## Distance to the site's neighbours and change in volume per atom of point defects in crystals that contain germanium

Computed with PET-OMAD-S (UPET 0.3.1): distance to the site's neighbours and change in volume per atom for 8 point defects in crystals that contain germanium.

```
crystal,crystal structure,defect,mean distance to neighbours (Å),change in volume (%)
Si2Ge3,Cm,12.5% B,2.0958,-4.5
Ge4Sn2Te3Se3,Cm,16.7% Sb,2.9345,-0.9
GeSn,zinc blende,25% P,2.6272,-0.5
Si9Ge,R3m,11.1% P,2.3258,-0.3
Si4GeSn3,P3m1,8.33% In,2.5443,0.0
HfGeO4,Cmmm,"6.25% F, −0.8% biaxial strain in the (010) plane",2.0883,0.2
WMoSi2Ge2,Amm2,25% Hf,2.7106,2.0
Si5Ge4Sn,R3m,25% Sb,2.6263,5.9
```

Ge4Sn2Te3Se3 with 16.7% Sb has the largest distance to the site's neighbours (2.9345 Å), HfGeO4 with 6.25% F the smallest (2.0883 Å). The distance to the site's neighbours says little about the change in volume per atom here. Averaged over the 4 crystals that contain tin, the distance to the site's neighbours is 2.6831 Å, against 2.3051 Å for the rest.